Table of crystals of space group P4/mmm with density of states near the Fermi level and Fermi velocity

The table lists density of states near the Fermi level and Fermi velocity for 8 crystals of space group P4/mmm. We compute all values with r2SCAN in GPAW. We take structures that were relaxed beforehand with PBE, not with the method of these calculations.

```json
[
  {"crystal": "NaInO", "DOS within 0.2 eV of the Fermi level (states/eV per atom)": 0.2, "mean Fermi velocity (×10⁵ m/s)": 5.8},
  {"crystal": "NaInS", "DOS within 0.2 eV of the Fermi level (states/eV per atom)": 0.3, "mean Fermi velocity (×10⁵ m/s)": 6.2},
  {"crystal": "AlCu", "DOS within 0.2 eV of the Fermi level (states/eV per atom)": 0.3, "mean Fermi velocity (×10⁵ m/s)": 9.3},
  {"crystal": "Al2PtRh", "DOS within 0.2 eV of the Fermi level (states/eV per atom)": 0.4, "mean Fermi velocity (×10⁵ m/s)": 6.3},
  {"crystal": "NbVC2", "DOS within 0.2 eV of the Fermi level (states/eV per atom)": 0.5, "mean Fermi velocity (×10⁵ m/s)": 5.2},
  {"crystal": "AlFeNi2", "DOS within 0.2 eV of the Fermi level (states/eV per atom)": 0.6, "mean Fermi velocity (×10⁵ m/s)": 3.7},
  {"crystal": "AuPt", "DOS within 0.2 eV of the Fermi level (states/eV per atom)": 0.7, "mean Fermi velocity (×10⁵ m/s)": 5.5},
  {"crystal": "TiAl", "DOS within 0.2 eV of the Fermi level (states/eV per atom)": 0.8, "mean Fermi velocity (×10⁵ m/s)": 4.1}
]
```

The Fermi velocity and the density of states near the Fermi level tend to move in opposite directions: a higher Fermi velocity usually comes with a lower density of states near the Fermi level. Not every pair follows the pattern. For Al2PtRh and NaInO, the Fermi velocities are 6.3 ×10⁵ m/s and 5.8 ×10⁵ m/s, so Al2PtRh has the higher Fermi velocity, yet the densities of states near the Fermi level are 0.4 states/eV per atom and 0.2 states/eV per atom, and the density of states near the Fermi level of Al2PtRh is the higher one. For the Fermi velocity, AlCu leads the table with 9.3 ×10⁵ m/s, and AlFeNi2 comes last with 3.7 ×10⁵ m/s.